Here we give calculated formation energy, volume per atom and band gap for 8 crystals of space group Pnma that contain oxygen. All values come from r2SCAN runs in the unnamed code.

```
crystal,formation energy (eV/atom),volume per atom (Å³),band gap (eV)
LaTiO3,-3.5140,12.282,0.00
Li2HIO,-1.6140,19.130,4.99
TiSO5,-2.2226,13.736,2.60
ZnSnO3,-1.7024,10.997,2.03
Ba2SnO4,-2.4596,18.980,3.52
WO2,-1.8445,11.858,0.00
Ba2SiO4,-3.2641,15.985,5.40
Ba2GeO4,-2.7161,16.947,5.00
```

Looking across the table, band gap and volume per atom mostly move together, a larger band gap usually meaning a larger volume per atom. Despite a band gap of 5.40 eV, larger than the 4.99 eV of Li2HIO, Ba2SiO4 has a volume per atom of 15.985 Å³, which is smaller than the 19.130 Å³ of Li2HIO. For the 3 crystals that contain barium, the mean volume per atom is 17.304 Å³, compared with 13.601 Å³ for all other entries.